## Lattice parameter c, band gap and maximum atomic spin moment of crystals of space group R3c that contain oxygen

Each row is one of 11 crystals of space group R3c that contain oxygen, and the columns give its lattice parameter c, band gap and maximum atomic spin moment as calculated with PBEsol using the unnamed code.

```
crystal   c (Å)  band gap (eV)  max. spin moment of an atom (μB)
VMnO3    14.293            0.0                              1.15
MnSnO3   14.075            0.0                              3.89
VCrO3    13.938            0.0                              1.94
TiCrO3   13.878            0.0                              1.93
MnBiO3   13.614            0.0                              3.24
TiGaO3   13.610            0.0                              0.65
ScCrO3   13.596            1.5                              2.31
CrSbO3   13.583            1.4                              2.36
TiAlO3   13.331            0.0                              0.68
CrBiO3   13.309            1.2                              2.36
GdGaO3   13.124            3.2                              6.86
```

Start with the extremes: the lattice parameter c is largest for VMnO3, at 14.293 Å, and smallest for GdGaO3, at 13.124 Å. As a rule, the larger the band gap, the smaller the lattice parameter c, though not without exceptions. One pair that goes against it is ScCrO3 (band gap 1.5 eV, lattice parameter c 13.596 Å) and TiAlO3 (band gap 0.0 eV, lattice parameter c 13.331 Å). ScCrO3 has the larger band gap, yet its lattice parameter c is larger.